## Point defects in crystals that contain selenium: change in volume per atom, distance to the site's neighbours and maximum gap near the Fermi level

We look at 15 point defects in crystals that contain selenium. Their change in volume per atom, distance to the site's neighbours and maximum gap near the Fermi level were calculated with r2SCAN+D3(BJ). The code was VASP 6.6.1.

| crystal | crystal structure | defect | change in volume (%) | mean distance to neighbours (Å) | max. gap near the Fermi level (eV) |
|---|---|---|---|---|---|
| W4Se5S3 | P3m1 | Bi-doped, cell of 36 atoms | 1.407 | 2.87 | 0.5 |
| Mo4Se5S3 | P3m1 | 6.67% P | −1.261 | 2.42 | 0.5 |
| Zn5SeS4 | R3m | 8.33% P | 0.049 | 2.30 | 2.3 |
| ZrHf2Se2S4 | C2/m | 16.7% As | −1.453 | 2.66 | 0.6 |
| Hf3SeS5 | P3m1 | Zr-doped, cell of 36 atoms | 0.154 | 2.61 | 0.9 |
| HfSe2 | CdI2 type | 11.1% In | −0.173 | 2.75 | 0.8 |
| Bi5SbTe5Se4 | P3m1 | 25% I | 4.252 | 3.21 | 0.2 |
| GaSe | P-6m2 | Ag-doped, cell of 32 atoms | −0.787 | 2.52 | 0.7 |
| GaIn3TeSe3 | P3m1 | 8.33% Si | −0.761 | 2.42 | 0.4 |
| Sb4Se3S3 | P2_1/m | 12.5% Cd | −2.063 | 2.79 | 0.9 |
| Se | P3_221 | 3.7% P | −2.258 | 2.33 | 0.5 |
| W4Te2Se3S3 | P3m1 | Cl-doped, cell of 36 atoms | −1.083 | 2.48 | 0.2 |
| InSe | P6_3/mmc | Na-doped, cell of 32 atoms | 0.206 | 3.06 | 0.4 |
| ScAlSe3 | P3m1 | Sn-doped, cell of 35 atoms | 2.190 | 2.70 | 1.1 |
| WMoSe2S2 | Pm | 12.5% Cl | −1.065 | 2.51 | 0.8 |

Compare Zn5SeS4 with 8.33% P and Se with 3.7% P. The distance to the site's neighbours is almost equal (2.30 Å, 2.33 Å). The maximum gap near the Fermi level is not (2.3 eV, 0.5 eV). Is maximum gap near the Fermi level related to distance to the site's neighbours in this table? Not in any clear way. 3 crystals here contain tellurium. Their mean maximum gap near the Fermi level is 0.3 eV. For the others, it is 0.8 eV.